Calculated values (MACE-MPA-0, MACE) of the defect formation energy, outward shift of the neighbours and maximum shift of a host atom are tabulated for 9 point defects in crystals that contain gallium.

| crystal | crystal structure | defect | defect formation energy (eV) | mean outward shift of neighbours (Å) | max. shift of a host atom (Å) |
|---|---|---|---|---|---|
| GaAgO2 | R-3m | Ga-on-Ag antisite, cell of 28 atoms | -0.367 | 0.0 | 0.0 |
| GaIn3Sb2As2 | P-4m2 | Ga-on-In antisite (next to 4 As), cell of 32 atoms | -0.012 | -0.1 | 0.1 |
| AlGa3In2As6 | Pm | Al-on-In antisite (site 1 of 2), cell of 24 atoms | -0.497 | -0.1 | 0.2 |
| ScGaIn2O6 | R3 | In-on-Ga antisite, cell of 40 atoms | 0.713 | 0.1 | 0.2 |
| GaAlN2 | Pmc2_1 | Ga vacancy, cell of 31 atoms | 6.887 | 0.2 | 0.3 |
| LiGaTe2 | R3m | Te vacancy (next to 1 Ga and 3 Li), cell of 27 atoms | 0.941 | -0.1 | 0.5 |
| GaAlAs2 | R3m | As vacancy (next to 4 Ga), cell of 31 atoms | 2.790 | -0.4 | 0.6 |
| Ga4SbAs3 | P-43m | Ga vacancy, cell of 31 atoms | 1.555 | -0.3 | 0.6 |
| LiYGa4 | P-6m2 | Y-on-Ga antisite (7-fold site), cell of 36 atoms | 1.497 | 0.3 | 1.1 |

The Ga vacancy in GaAlN2 has the highest defect formation energy (6.887 eV) and the Al-on-In antisite in AlGa3In2As6 the lowest defect formation energy (-0.497 eV). Crystals with a higher defect formation energy mostly have a larger maximum shift of a host atom as well. Against the tendency, the maximum shift of a host atom of the Ga vacancy in GaAlN2 is smaller than that of the Y-on-Ga antisite in LiYGa4 (0.3 Å against 1.1 Å), although the Ga vacancy in GaAlN2 has the higher defect formation energy (6.887 eV against 1.497 eV). A mean defect formation energy of 3.060 eV is found for the 3 crystals that contain aluminium, against 0.721 eV for the rest. Only neutral defects were considered, and atoms were taken as exchanged with the pure elements.